For 15 crystals of space group Pm, we calculated the minimum direct gap and formation energy with r2SCAN, using VASP. The results are collected in the table that follows. Only the mean atomic mass does not come from the calculations, since it is determined by the formula.

| crystal | mean atomic mass (u) | minimum direct gap (eV) | formation energy (eV/atom) |
|---|---|---|---|
| La3YO6 | 60.16 | 4.4 | −3.77 |
| Hf2SiSnO8 | 52.65 | 3.5 | −3.04 |
| CsNaGe2Br6 | 78.06 | 3.5 | −1.23 |
| ZrSi3Ge2N8 | 30.91 | 2.9 | −0.92 |
| Zn6WMoN8 | 49.01 | 2.9 | −0.42 |
| MgZnGa2In2O8 | 41.91 | 2.2 | −2.10 |
| Mg3Zn4CdO8 | 35.93 | 1.9 | −2.07 |
| Mg3Zn2CdTe6 | 90.14 | 1.8 | −0.79 |
| ZnCd2HgS4 | 77.38 | 1.2 | −0.67 |
| Bi5Sb3Se12 | 117.89 | 1.2 | −0.36 |
| ScIn3N4 | 55.68 | 1.0 | −0.57 |
| Al4Sb2AsP | 57.17 | 0.8 | −0.40 |
| SiGe2 | 57.78 | 0.8 | 0.02 |
| Cd6TeSe3S2 | 91.92 | 0.8 | −0.72 |
| Si7Ge | 33.65 | 0.6 | 0.02 |

As a rule of thumb, the formation energy runs against the minimum direct gap here. A crystal whose minimum direct gap is larger mostly has a formation energy that is lower. One exception is Zn6WMoN8. Its minimum direct gap of 2.9 eV is larger than the 1.8 eV of Mg3Zn2CdTe6, but its formation energy, at −0.42 eV/atom, is higher than that of Mg3Zn2CdTe6, at −0.79 eV/atom. The minimum direct gap ranges from 0.6 eV for Si7Ge up to 4.4 eV for La3YO6. On average, the minimum direct gap is 3.0 eV for the 4 crystals that contain oxygen and 1.6 eV for the remaining ones.